For 17 single layers, the band gap and mean nearest-neighbour distance were calculated with r2SCAN in VASP 6.6.1, and the table gathers the results.

| crystal | band gap (eV) | mean nearest-neighbour distance (Å) |
|---|---|---|
| Bi3SbAs2Te6Se3 | 0.67 | 2.87 |
| Y3ICl2 | 0.00 | 2.82 |
| Sc2SbAsTe5S | 0.42 | 2.70 |
| TaIrTe4 | 0.00 | 2.70 |
| ZrHfP2Cl2 | 2.39 | 2.56 |
| TiTaSnSe6 | 0.00 | 2.55 |
| WTeS | 1.26 | 2.53 |
| SnAsSe | 2.05 | 2.51 |
| MoSnSe2S2 | 0.00 | 2.51 |
| Mo4Se7S | 1.54 | 2.49 |
| TiSnS4 | 0.41 | 2.48 |
| SrO | 2.45 | 2.47 |
| Si2GeP3 | 2.04 | 2.27 |
| V2Br3Cl2F | 0.61 | 2.27 |
| Al4TeSeSO | 0.72 | 2.19 |
| CuSn3O4 | 0.00 | 2.05 |
| CuSnO2 | 0.00 | 2.00 |

There is no obvious trend linking band gap to mean nearest-neighbour distance among these crystals. Of all the crystals listed, Bi3SbAs2Te6Se3 has the largest mean nearest-neighbour distance (2.87 Å) and CuSnO2 the smallest mean nearest-neighbour distance (2.00 Å).